# Minimum direct gaps of crystals that contain arsenic: calculated values

The minimum direct gaps of 13 crystals that contain arsenic are given below. These values come from calculations with PBE in GPAW 26.7.0. The geometries used here come from an earlier relaxation with r2SCAN. The calculations do not produce the mean atomic mass. That value is fixed by the composition of each crystal.

| crystal | structure | minimum direct gap (eV) | mean atomic mass (u) |
|---|---|---|---|
| AlGa2AsP2 | P3m1 | 1.4 | 51 |
| Al2InAsP2 | Cm | 1.7 | 51 |
| Al2GaSb2As | Imm2 | 0.6 | 74 |
| Al4SbAs2P | I-4 | 1.1 | 51 |
| BAsO4 | P3_121 | 4.5 | 25 |
| AlGa2SbAs2 | I-4m2 | 0.4 | 73 |
| AlInAsP | P3m1 | 0.7 | 62 |
| CaBe2As2 | P-3m1 | 1.3 | 42 |
| Al2InAs3 | P3m1 | 0.8 | 66 |
| NaAs3H2O9 | P-1 | 3.1 | 26 |
| Al2GaAs3 | P3m1 | 1.2 | 58 |
| CaZn2As2 | P-3m1 | 0.5 | 64 |
| B3Sb2As | I-4m2 | 0.8 | 58 |

Compare any two crystals in the table. In most cases, the one with the larger minimum direct gap has the lower mean atomic mass. An exception to the trend: Al2InAsP2 has a larger minimum direct gap than CaBe2As2 (1.7 eV against 1.3 eV), but a higher mean atomic mass (51 u against 42 u).